### Computed mean nearest-neighbour distance and surface energy for films that contain copper

For 9 films that contain copper, the mean nearest-neighbour distance and surface energy were calculated with CHGNet 0.3.0. The calculations were performed with the chgnet package, and the results are collected in the table.

| crystal | crystal structure | film | mean nearest-neighbour distance (Å) | surface energy (J/m²) |
|---|---|---|---|---|
| CuO(101) | P4_2/mmc | 7.6 Å | 1.89 | 0.49 |
| CuScO2(11-20) | P6_3/mmc | 6.4 Å | 1.87 | 0.71 |
| GaCuSe2(110) | I-42d | 8.0 Å | 2.38 | 0.23 |
| GaCuO2(11-20) | R-3m | 8.9 Å | 1.88 | 0.59 |
| MnCuAs(010) | Pnma | 7.4 Å | 2.46 | 0.57 |
| NaCu4S4(11-20) | P-3m1 | 5.6 Å | 2.25 | 0.22 |
| Hf2NiCu(010) | Amm2 | 6.4 Å | 2.57 | 1.39 |
| CuInS2(110) | I-42d | 3.9 Å | 2.28 | 0.20 |
| InCuSe2(110) | I-42d | 6.2 Å | 2.43 | 0.18 |

With 1.39 J/m², Hf2NiCu(010) has the highest surface energy of all crystals in the table, whereas the surface energy of InCuSe2(110) is lowest, at 0.18 J/m². The surface energy does not follow the mean nearest-neighbour distance in any clear way for these crystals.